# Density, formation energy and volume per atom of crystals of space group I4/mcm that contain copper

For 11 crystals of space group I4/mcm that contain copper, the table gives density, formation energy and volume per atom. The values come from PET-OMat-S calculations run in UPET 0.3.1. Only the mean atomic mass is not calculated. It is fixed by the formula.

| crystal | density (g/cm³) | mean atomic mass (u) | formation energy (eV/atom) | volume per atom (Å³) |
|---|---|---|---|---|
| CuAgI2 | 6.461 | 106.3 | 0.121 | 27.32 |
| CuSn2 | 7.861 | 100.3 | 0.014 | 21.19 |
| Zr2Cu | 7.122 | 82.0 | −0.122 | 19.12 |
| CuGe2 | 7.104 | 69.6 | 0.132 | 16.27 |
| Al2Cu | 4.373 | 39.2 | −0.141 | 14.87 |
| CuPt2 | 17.151 | 151.2 | 0.081 | 14.64 |
| CuSi2 | 4.721 | 39.9 | 0.252 | 14.04 |
| CuIr2 | 17.837 | 149.3 | 0.400 | 13.90 |
| CuRh2 | 10.819 | 89.8 | 0.290 | 13.78 |
| CuRu2 | 10.917 | 88.6 | 0.449 | 13.47 |
| Co2Cu | 8.478 | 60.5 | 0.406 | 11.84 |

As a rule, the entries with a higher formation energy are those with a smaller volume per atom. Compare CuAgI2 with Al2Cu. CuAgI2 has the higher formation energy, 0.121 eV/atom against −0.141 eV/atom, and still its volume per atom of 27.32 Å³ is larger than the 14.87 Å³ of Al2Cu. Along the series CuSi2 14.04 Å³, CuGe2 16.27 Å³, CuSn2 21.19 Å³, where one element moves down its group, the volume per atom rises at each step.